The table lists the lattice parameter a and c-axis Drude plasma energy of 8 crystals of space group P6/mmm that contain copper. All values were calculated with r2SCAN in the unnamed code.

```
crystal    a (Å)  c-axis Drude plasma energy (eV)
Ni3CuSn2  5.0967                             6.62
CaCu5     5.0399                             8.25
LaCu2     4.3013                             4.39
TaCu2     4.2369                             7.50
TiCu2     4.2184                             6.20
MgCu2     4.2142                             8.61
LiCu2     4.1902                             8.70
Cu2W      4.1733                             6.00
```

In this table, the c-axis Drude plasma energy says little about the lattice parameter a. The largest lattice parameter a belongs to Ni3CuSn2 (5.0967 Å). The smallest lattice parameter a belongs to Cu2W (4.1733 Å).